### Crystals that contain cadmium, calculated minimum optical phonon frequency and volume per atom

Below are the calculated minimum optical phonon frequency and volume per atom of 13 crystals that contain cadmium. All values were obtained with CHGNet 0.3.0 in the chgnet package.

| crystal | min. optical phonon at Γ (cm⁻¹) | volume per atom (Å³) |
|---|---|---|
| Cd2TeSe (R3m) | 13.9 | 32.852 |
| ZnCdTe2 (P-4m2) | 25.2 | 32.791 |
| Cd2TeS (P4/mmm) | -111.5 | 25.495 |
| BaSrCdO3 (Imm2) | -113.4 | 18.195 |
| Li2ZnCdP2 (P-4m2) | 56.5 | 17.450 |
| Cd3WPb3Sb2O14 (P321) | -51.0 | 17.301 |
| MgCd2CuO4 (R3m) | 34.7 | 14.532 |
| CdCo2O3 (Cm) | 47.0 | 13.705 |
| MgCdCo4O6 (Cm) | 77.4 | 12.966 |
| MgCdCu4O6 (Cm) | 58.3 | 12.516 |
| Ti2CdNiO6 (R3) | 96.8 | 11.230 |
| ZnCdCo4O8 (F-43m) | 92.5 | 10.441 |
| ZnCdSiO4 (Pmc2_1) | 42.5 | 10.309 |

Ti2CdNiO6 shows the highest minimum optical phonon frequency, 96.8 cm⁻¹, while BaSrCdO3 shows the lowest minimum optical phonon frequency, -113.4 cm⁻¹. Crystals with a higher minimum optical phonon frequency tend to have a smaller volume per atom.

The tendency does not hold for MgCdCo4O6 and ZnCdSiO4. Although MgCdCo4O6 has the higher minimum optical phonon frequency, 77.4 cm⁻¹ compared with 42.5 cm⁻¹, its volume per atom of 12.966 Å³ is larger than the 10.309 Å³ of ZnCdSiO4. The mean minimum optical phonon frequency is 72.3 cm⁻¹ among the 3 crystals that contain cobalt and 5.2 cm⁻¹ among the others. The phonon frequencies are tabulated with imaginary values given as negative numbers. Any negative entry therefore marks the structure as not stable in this form.